Fermi velocity and density of states near the Fermi level across crystals of three elements

The rows hold 12 crystals of three elements. Their Fermi velocity and density of states near the Fermi level are calculated values, obtained with vdW-DF-C09 in SIESTA. PBE was used for the relaxation that preceded these calculations. Mean atomic masses follow from the formulas. They are not results of the calculations.

```json
[
  {"crystal": "AlCoNi (half-Heusler)", "mean Fermi velocity (×10⁵ m/s)": 1.62, "DOS within 0.2 eV of the Fermi level (states/eV per atom)": 1.568, "mean atomic mass (u)": 48.20},
  {"crystal": "ZrMoN2 (P4/mmm)", "mean Fermi velocity (×10⁵ m/s)": 5.01, "DOS within 0.2 eV of the Fermi level (states/eV per atom)": 0.663, "mean atomic mass (u)": 53.80},
  {"crystal": "FeCo2Ni (P4/mmm)", "mean Fermi velocity (×10⁵ m/s)": 3.21, "DOS within 0.2 eV of the Fermi level (states/eV per atom)": 0.963, "mean atomic mass (u)": 58.10},
  {"crystal": "AlWN2 (P3m1)", "mean Fermi velocity (×10⁵ m/s)": 2.39, "DOS within 0.2 eV of the Fermi level (states/eV per atom)": 0.686, "mean atomic mass (u)": 59.71},
  {"crystal": "ZrHfN2 (P4/mmm)", "mean Fermi velocity (×10⁵ m/s)": 10.29, "DOS within 0.2 eV of the Fermi level (states/eV per atom)": 0.308, "mean atomic mass (u)": 74.43},
  {"crystal": "TaNbC2 (P-6m2)", "mean Fermi velocity (×10⁵ m/s)": 3.49, "DOS within 0.2 eV of the Fermi level (states/eV per atom)": 0.840, "mean atomic mass (u)": 74.47},
  {"crystal": "CoNiPd (I4mm)", "mean Fermi velocity (×10⁵ m/s)": 2.98, "DOS within 0.2 eV of the Fermi level (states/eV per atom)": 1.128, "mean atomic mass (u)": 74.68},
  {"crystal": "LuInCu2 (Heusler)", "mean Fermi velocity (×10⁵ m/s)": 7.18, "DOS within 0.2 eV of the Fermi level (states/eV per atom)": 0.353, "mean atomic mass (u)": 104.22},
  {"crystal": "ZnCdTe2 (R-3m)", "mean Fermi velocity (×10⁵ m/s)": 5.18, "DOS within 0.2 eV of the Fermi level (states/eV per atom)": 0.457, "mean atomic mass (u)": 108.25},
  {"crystal": "CoPdPt (I4mm)", "mean Fermi velocity (×10⁵ m/s)": 3.75, "DOS within 0.2 eV of the Fermi level (states/eV per atom)": 0.995, "mean atomic mass (u)": 120.14},
  {"crystal": "FeNiIr2 (P4/mmm)", "mean Fermi velocity (×10⁵ m/s)": 3.11, "DOS within 0.2 eV of the Fermi level (states/eV per atom)": 1.255, "mean atomic mass (u)": 124.74},
  {"crystal": "LuInAu2 (Heusler)", "mean Fermi velocity (×10⁵ m/s)": 9.00, "DOS within 0.2 eV of the Fermi level (states/eV per atom)": 0.417, "mean atomic mass (u)": 170.93}
]
```

The Fermi velocity of ZrHfN2 is the highest here, at 10.29 ×10⁵ m/s. That of AlCoNi is the lowest, at 1.62 ×10⁵ m/s. Sort the rows by Fermi velocity, and the density of states near the Fermi level mostly falls. One exception is CoPdPt. Its Fermi velocity is higher than that of AlWN2, 3.75 ×10⁵ m/s against 2.39 ×10⁵ m/s. Yet its density of states near the Fermi level is higher, 0.995 states/eV per atom against 0.686 states/eV per atom.